Results for crystals that contain zinc: maximum zone-centre phonon frequency without LO shift, effective hole mass and Poisson's ratio

Here you will find 8 crystals that contain zinc together with their maximum zone-centre phonon frequency without LO shift, effective hole mass and Poisson's ratio. Every value comes from a PBE calculation run in VASP.

| crystal | structure | max. phonon at Γ, no LO shift (cm⁻¹) | hole mass (mₑ) | Poisson's ratio |
|---|---|---|---|---|
| Lu2ZnS4 | spinel | 338.3 | 0.45 | 0.30 |
| ZnAlInS4 | R3m | 441.6 | 0.99 | 0.34 |
| ZnSiO3 | R-3 | 750.3 | 2.24 | 0.35 |
| Mg5ZnSe6 | Cmmm | 211.3 | 0.50 | 0.23 |
| CdZnS2 | P-4m2 | 292.2 | 0.33 | 0.33 |
| MgZnSe2 | Pmc2_1 | 280.6 | 0.39 | 0.33 |
| MgZn5O6 | P31m | 517.6 | 0.59 | 0.35 |
| MgZn3Se4 | Cm | 297.7 | 0.32 | 0.31 |

As a rule of thumb for this set, the higher the Poisson's ratio, the higher the maximum zone-centre phonon frequency without LO shift, with some exceptions. An example that goes the other way: the Poisson's ratio of MgZnSe2 (0.33) is higher than that of Lu2ZnS4 (0.30), and still MgZnSe2 has a lower maximum zone-centre phonon frequency without LO shift, 280.6 cm⁻¹ compared with 338.3 cm⁻¹. The mean Poisson's ratio is 0.29 for the 3 crystals that contain selenium and 0.33 for all the others.